### Table of lattice parameter a and density for crystals of space group P4_2/mcm

With GPAW 26.7.0, the lattice parameter a and density were computed at the PBEsol level for 7 crystals of space group P4_2/mcm, which are collected in the following table. The column for the mean atomic mass is derived from the chemical formula of each crystal.

```
crystal	a (Å)	mean atomic mass (u)	density (g/cm³)
KBiF6	5.3897	45	4.21
KSbF6	5.2329	34	3.39
Rb2TiCu2S4	5.5347	53	3.92
GaInTeSe	8.0648	98	6.17
Cs2TiCu2Se4	5.7839	84	5.29
BaRu2PbO6	5.5901	64	8.63
LaAl2BiO6	5.3190	50	7.65
```

Crystals with a larger lattice parameter a tend to have a higher mean atomic mass as well. Against this tendency, the mean atomic mass of KBiF6 (45 u) is lower than that of LaAl2BiO6 (50 u), even though the lattice parameter a of KBiF6 (5.3897 Å) is larger than that of LaAl2BiO6 (5.3190 Å). At the upper end of the range of lattice parameter a lies GaInTeSe with 8.0648 Å. At the lower end lies KSbF6 with 5.2329 Å.